### Crystals of two elements compared by density and volume per atom

This table holds calculated values of density and volume per atom for 12 crystals of two elements. The calculations used revPBE+D3 and were run in VASP.

```
crystal     structure  density (g/cm³)  volume per atom (Å³)
TaN         NiAs type             15.1                  10.7
HfC         rock salt             12.9                  12.3
RhH       zinc blende             10.1                   8.5
In2Au    antifluorite              9.8                  24.2
InHg        rock salt              9.6                  27.3
GdB2           P6/mmm              8.3                  12.0
PbTe        rock salt              8.0                  34.9
GaSb      zinc blende              5.4                  29.4
NiP       zinc blende              5.3                  14.2
BeTe      zinc blende              5.1                  22.3
GaF       zinc blende              2.9                  25.1
BN                R3m              2.4                   8.7
```

Across the table, the volume per atom and the density vary without a clear connection. Density equals the mean atomic mass divided by the volume per atom. With mass in u and volume in Å³, multiplying by 1.6605 gives g/cm³. PbTe reaches the largest volume per atom in the table (34.9 Å³), while RhH has the smallest (8.5 Å³).